For 17 point defects in crystals that contain silicon, the table gives the distance to the site's neighbours and maximum gap near the Fermi level. The values come from calculations with PBEsol, carried out in GPAW.

```
crystal      crystal structure                                          defect  mean distance to neighbours (Å)  max. gap near the Fermi level (eV)
Si2Ge5                    C2/m                                           5% Sb                           2.6211                                0.26
SiGe                      Pmma                      Sb-doped, cell of 32 atoms                           2.6064                                0.27
Si7Ge5                      Cm                                        7.14% Al                           2.4520                                0.27
Si2Ge                     C2/m                       B-doped, cell of 24 atoms                           2.0944                                0.28
Si3Ge5                    Pmm2                      Ga-doped, cell of 32 atoms                           2.4349                                0.34
SiGe2                    I-4m2                                        12.5% Sb                           2.6006                                0.35
Si5Ge                    I-4m2                       B-doped, cell of 30 atoms                           2.0840                                0.37
Si5SnC6                   P3m1                                         16.7% N                           1.9125                                0.61
Si3Ge3As2P4                  –               Sn-doped, sheet, cell of 36 atoms                           2.7104                                0.76
Si2Ge3SnN8                  Pm                      Bi-doped, cell of 28 atoms                           2.1578                                1.13
TiSi4C5                     Cm                       B-doped, cell of 30 atoms                           1.7337                                1.27
SiC                     Cmc2_1  25% N, −1% biaxial strain in the (10-10) plane                           1.8900                                1.45
SiGe5N8                     Pm                       C-doped, cell of 28 atoms                           1.8912                                1.52
SiGeO4                    Cmmm                      Sb-doped, cell of 24 atoms                           2.0288                                1.55
SiGe3O8                   C2/m                      Al-doped, cell of 36 atoms                           1.8971                                2.38
SiO2                  P4_32_12                      Sn-doped, cell of 24 atoms                           1.9268                                4.07
Si3N4                   P6_3/m                                         4.17% O                           1.8118                                4.15
```

Crystals with a larger distance to the site's neighbours tend to have a smaller maximum gap near the Fermi level. One exception is Sn-doped Si3Ge3As2P4. Its distance to the site's neighbours of 2.7104 Å exceeds the 2.0944 Å of B-doped Si2Ge, but its maximum gap near the Fermi level (0.76 eV) is larger than that of B-doped Si2Ge (0.28 eV). With a distance to the site's neighbours of 1.8900 Å, SiC with 25% N is close to Sn-doped SiO2 at 1.9268 Å. Its maximum gap near the Fermi level of 1.45 eV, however, lies well apart from the 4.07 eV of Sn-doped SiO2.